**Calculated effective hole masses of crystals that contain selenium**

I calculated the effective hole masses of 11 crystals that contain selenium with PBE in GPAW 26.7.0 and list the results in the table below. The geometries come from an earlier relaxation with rev-vdW-DF2, not from the method used for the properties. Unlike the other columns, the mean atomic mass requires no calculation and is derived from the formula alone.

| crystal | mean atomic mass (u) | hole mass (mₑ) |
|---|---|---|
| Pb2SeS (Amm2) | 131 | 0.213 |
| ScGe2SbSe5 (P3m1) | 79 | 0.805 |
| Ge2SeS (Pmn2_1) | 64 | 0.307 |
| Ge4TeSeS2 (Pm) | 70 | 0.686 |
| MnGeP2Se6 (C2) | 66 | 0.689 |
| B2SeC (P3m1) | 28 | 0.358 |
| PtSnSe3S (C2/m) | 97 | 0.313 |
| SnSe (Pnma) | 99 | 0.247 |
| B2SeC (R3m) | 28 | 0.360 |
| Mo4Te7Se (P3m1) | 113 | 1.581 |
| Sn3Se5S (P3m1) | 87 | 0.602 |

The effective hole mass ranges from 0.213 mₑ for Pb2SeS to 1.581 mₑ for Mo4Te7Se. No consistent trend links the effective hole mass to the mean atomic mass among these crystals.